Results of a calculation of mean nearest-neighbour distance and formation energy for crystals of space group C2/m that contain oxygen

The following table gives calculated values of mean nearest-neighbour distance and formation energy for 18 crystals of space group C2/m that contain oxygen. The calculations were carried out in the unnamed code at the r2SCAN+D3(BJ) level.

| crystal | mean nearest-neighbour distance (Å) | formation energy (eV/atom) |
|---|---|---|
| ZnSnO2 | 2.092 | −1.2038 |
| MgCdH4O4 | 1.205 | −1.5255 |
| KSn2BiO6 | 2.078 | −1.5738 |
| MgAs2O6 | 1.718 | −1.6243 |
| MgSb2O6 | 1.928 | −1.7838 |
| Al2GaAg3O6 | 1.966 | −1.9487 |
| CaMgH4O4 | 1.210 | −1.9515 |
| SiSn3O8 | 1.893 | −2.1021 |
| SiGe3O8 | 1.817 | −2.1241 |
| Mg2GeSnO6 | 1.973 | −2.2349 |
| MgZnO2 | 2.099 | −2.3048 |
| PaBr3O | 2.526 | −2.4503 |
| Al2Ga2SnO8 | 1.836 | −2.5112 |
| ZrTiZn2O6 | 1.932 | −2.6923 |
| Li2VO2F | 1.970 | −2.7086 |
| Al2Ga2SiO8 | 1.768 | −2.7343 |
| ZrZnO3 | 1.984 | −2.8269 |
| Ca3V2O8 | 1.835 | −3.1045 |

Of all the crystals listed, PaBr3O shows the largest mean nearest-neighbour distance (2.526 Å) and MgCdH4O4 the smallest (1.205 Å). The values of mean nearest-neighbour distance give no useful indication of the formation energy within this set of crystals. For ZnSnO2 the mean nearest-neighbour distance is 2.092 Å and for MgZnO2 it is 2.099 Å, so the two hardly differ, yet the formation energy amounts to −1.2038 eV/atom in the first case and −2.3048 eV/atom in the second.